## Calculated maximum zone-centre phonon frequency without LO shift, Poisson's ratio and minimum optical phonon frequency of crystals that contain tin

For 12 crystals that contain tin, the maximum zone-centre phonon frequency without LO shift, Poisson's ratio and minimum optical phonon frequency were calculated with rigid-ion Morse, using LAMMPS, and are given below.

```
crystal     structure  max. phonon at Γ, no LO shift (cm⁻¹)  Poisson's ratio  min. optical phonon at Γ (cm⁻¹)
SnO2         fluorite                                660.19           0.3129                              270
GeSnO4           Cmmm                                917.32           0.2667                              166
Mg4TiSnO8       F-43m                                847.95           0.3211                              154
SiSn3O8            P2                                874.81           0.3000                              146
Ba3Ti2SnO9      P-3m1                                757.47           0.2665                              117
Ba3TiSn2O9     P4/mmm                                680.74           0.2542                               90
Ba4ZrSnO8        C2/m                                886.41           0.2899                               82
AlCuSn2O6          R3                                814.47           0.3179                               82
MgZnSn2O6      Pmc2_1                                785.38           0.2368                               18
SiGeSn2O8        Immm                                939.55           0.2923                              -78
Si2GeSnO8        C2/m                                968.37           0.2929                             -186
SnSiO4           Cmmm                                938.84           0.3019                             -218
```

In this set of crystals, the minimum optical phonon frequency gave no clear indication of the Poisson's ratio. Of the crystals in the table, Mg4TiSnO8 had the highest Poisson's ratio, at 0.3211, and MgZnSn2O6 the lowest, at 0.2368.

In the table of phonon frequencies, a negative value was used to record an imaginary frequency, which showed that the structure in this form was not stable.